## Reading a table of mean nearest-neighbour distance and density for crystals of three elements

We calculated the mean nearest-neighbour distance and density of 11 crystals of three elements with PET-OMAD-S, running the calculations in UPET. The table gathers the results. Note the difference in origin: the mean atomic mass follows from the formula, not from the calculations.

| crystal | mean nearest-neighbour distance (Å) | mean atomic mass (u) | density (g/cm³) |
|---|---|---|---|
| NaAlH4 (I4_1/a) | 1.76 | 9 | 1.360 |
| Na2CO3 (C2/m) | 1.68 | 18 | 2.543 |
| ZrTiO4 (I-4m2) | 1.98 | 34 | 4.418 |
| Na3AsSe3 (P2_13) | 2.66 | 54 | 3.679 |
| HfSiC2 (Pmm2) | 1.83 | 58 | 7.859 |
| GaNi2As (Pmn2_1) | 2.35 | 66 | 8.219 |
| Ca2TeSe (R-3m) | 3.01 | 72 | 4.236 |
| Hf5CN4 (I4/m) | 2.24 | 96 | 13.821 |
| Hf2W3N5 (R-3m) | 2.18 | 98 | 15.437 |
| TiCdSb2 (R3m) | 2.74 | 101 | 6.438 |
| Nb4AlTe8 (F-43m) | 2.68 | 109 | 6.926 |

For mean nearest-neighbour distance, the table runs from 1.68 Å for Na2CO3 up to 3.01 Å for Ca2TeSe. As a rough rule, crystals with a higher mean atomic mass also tend to have a larger mean nearest-neighbour distance. The trend breaks for Hf2W3N5 and Na3AsSe3: Hf2W3N5 has a higher mean atomic mass (98 u, against 54 u for Na3AsSe3), but the mean nearest-neighbour distance of Hf2W3N5 is smaller, at 2.18 Å against 2.66 Å. Nb4AlTe8 and Ca2TeSe break the trend as well: Nb4AlTe8 has the higher mean atomic mass (109 u against 72 u), yet its mean nearest-neighbour distance of 2.68 Å is smaller than the 3.01 Å of Ca2TeSe.